**Results for crystals of the Cu3Au type, product of resistivity and mean free path and transverse speed of sound**

For 10 crystals of the Cu3Au type, product of resistivity and mean free path and transverse speed of sound were computed with PBE, using Quantum ESPRESSO, and are collected below.

| crystal | resistivity × mean free path (×10⁻¹⁶ Ω m²) | transverse speed of sound (km/s) |
|---|---|---|
| Pt3Sn | 32.4 | 1.8 |
| La3Sn | 11.6 | 1.8 |
| CuPd3 | 6.3 | 2.2 |
| Cu3Pd | 8.2 | 2.3 |
| Li3Cu | 11.0 | 2.3 |
| AgMo3 | 7.6 | 2.9 |
| ZrIr3 | 8.2 | 2.9 |
| Zr3Al | 15.1 | 3.1 |
| TaIr3 | 13.5 | 3.2 |
| ScAl3 | 13.3 | 4.8 |

TaIr3 and ScAl3 have nearly the same product of resistivity and mean free path (13.5 ×10⁻¹⁶ Ω m² and 13.3 ×10⁻¹⁶ Ω m²), but their transverse speed of sound differs clearly: 3.2 km/s against 4.8 km/s. For this set, transverse speed of sound shows no obvious dependence on product of resistivity and mean free path.